# Crystals of four elements: effective electron mass and band gap

Here the effective electron mass and band gap of 8 crystals of four elements are shown. Each value was calculated in VASP 6.6.1, with PBEsol as the method.

\begin{tabular}{lrrr}
\hline
crystal & structure & electron mass (mₑ) & band gap (eV) \\
\hline
LiGaMo2O8 & P-1 & 3.65 & 3.25 \\
Sr2CdWO6 & Fm-3m & 2.06 & 2.93 \\
TiSiSn2O8 & P3m1 & 0.73 & 3.02 \\
SrCaSn2O6 & I-42m & 0.30 & 2.04 \\
MgZn2SnO4 & P-42m & 0.41 & 0.65 \\
Hf3TiNi4Si4 & P-43m & 0.65 & 0.71 \\
Na2Al3AgO6 & C2/c & 0.40 & 2.07 \\
Sc3Al3Ga2N8 & Cmm2 & 0.46 & 2.59 \\
\hline
\end{tabular}

It can be seen that effective electron mass and band gap mostly rise together: the crystals with a larger effective electron mass usually have a larger band gap. An exception to this tendency is formed by MgZn2SnO4 and SrCaSn2O6. The effective electron mass of MgZn2SnO4 is larger (0.41 mₑ against 0.30 mₑ), yet its band gap (0.65 eV) is smaller than that of SrCaSn2O6 (2.04 eV). Of all crystals in the table, LiGaMo2O8 has the largest effective electron mass, 3.65 mₑ, while SrCaSn2O6 has the smallest effective electron mass, 0.30 mₑ. Band gaps calculated with PBEsol are usually smaller than measured ones. These results do not indicate whether each crystal can be made. Some of the crystals have so far been described only on paper.